Table of films that contain selenium with computed surface energy, electron affinity, mean nearest-neighbour distance and minimum direct gap

Here we have 14 films that contain selenium. Their surface energy, electron affinity, mean nearest-neighbour distance and minimum direct gap were computed with PBE, using GPAW.

```
crystal           crystal structure    film  surface energy (J/m²)  electron affinity (eV)  mean nearest-neighbour distance (Å)  minimum direct gap (eV)
In2SeS2(100)                     C2  19.8 Å                  0.266                     5.5                               2.5794                      0.4
GaTlTeSe(100)                P4/mbm   8.5 Å                  0.113                     4.7                               2.7173                      1.0
TeSe(100)                        C2  22.0 Å                  0.343                     4.6                               2.5803                      0.8
Bi2Se3(100)                    Pnma  11.7 Å                  0.054                     4.4                               2.7765                      1.1
CuSbSe2(010)                   Pnma   6.1 Å                  0.243                     4.2                               2.4354                      0.9
ZnCdSe2(11-20)                  R3m   8.4 Å                  0.246                     4.2                               2.4891                      1.5
Mg2Cd3Te4Se(010)                 Cm   9.2 Å                  0.253                     3.8                               2.7161                      1.8
Sn2SeS(11-20)                  R-3m   8.4 Å                  0.132                     3.7                               2.6944                      1.0
MgCdSe2(11-20)                 P3m1   4.3 Å                  0.280                     3.6                               2.5441                      2.6
MgZnSe2(11-20)                  R3m   4.1 Å                  0.297                     3.4                               2.4277                      2.7
MgSe(110)               zinc blende   4.2 Å                  0.372                     3.3                               2.5108                      3.1
Pb3SeS2(11-20)                P-3m1   4.3 Å                  0.168                     3.1                               2.7458                      1.8
SrMgTeSe(11-20)                 R3m   8.7 Å                  0.413                     2.8                               2.7469                      1.8
Rb2Se(111)             antifluorite  18.4 Å                  0.136                     1.3                               3.5089                      1.9
```

The minimum direct gap and the electron affinity tend to move in opposite directions: where the minimum direct gap is larger, the electron affinity is mostly smaller. The tendency does not hold for MgCdSe2(11-20) compared with Pb3SeS2(11-20). Although the minimum direct gap of MgCdSe2(11-20) is larger, at 2.6 eV against 1.8 eV, its electron affinity of 3.6 eV is larger than the 3.1 eV of Pb3SeS2(11-20). The electron affinity runs from 1.3 eV for Rb2Se(111) up to 5.5 eV for In2SeS2(100).